**Elastic constant C13, elastic constant C11 and bulk modulus across crystals of two elements**

Here is a table of 8 crystals of two elements with their elastic constant C13, elastic constant C11 and bulk modulus, all calculated with r2SCAN in the unnamed code.

| crystal | structure | C13 (GPa) | C11 (GPa) | bulk modulus (GPa) |
|---|---|---|---|---|
| WPb2 | P6_422 | 89.68 | 132 | 104.3 |
| CdAs2 | I4_122 | 33.65 | 52 | 44.4 |
| TaAg4 | I4/m | 124.96 | 171 | 136.4 |
| SiC4 | R-3m | 80.74 | 661 | 301.7 |
| Y2O3 | P-4m2 | 56.68 | 199 | 117.7 |
| MoO3 | P6/mmm | 36.79 | 369 | 176.7 |
| Si3Ge | P3m1 | 30.98 | 190 | 90.8 |
| BaGa2 | P4/nmm | 19.52 | 62 | 28.2 |

The highest bulk modulus in the table belongs to SiC4 (301.7 GPa), and the lowest to BaGa2 (28.2 GPa). On the whole, the bulk modulus rises along with the elastic constant C11: where the elastic constant C11 is higher, the bulk modulus is usually higher too. The trend does not hold everywhere. Y2O3 has a higher elastic constant C11 than TaAg4 (199 GPa vs. 171 GPa), and still its bulk modulus (117.7 GPa) is lower than that of TaAg4 (136.4 GPa).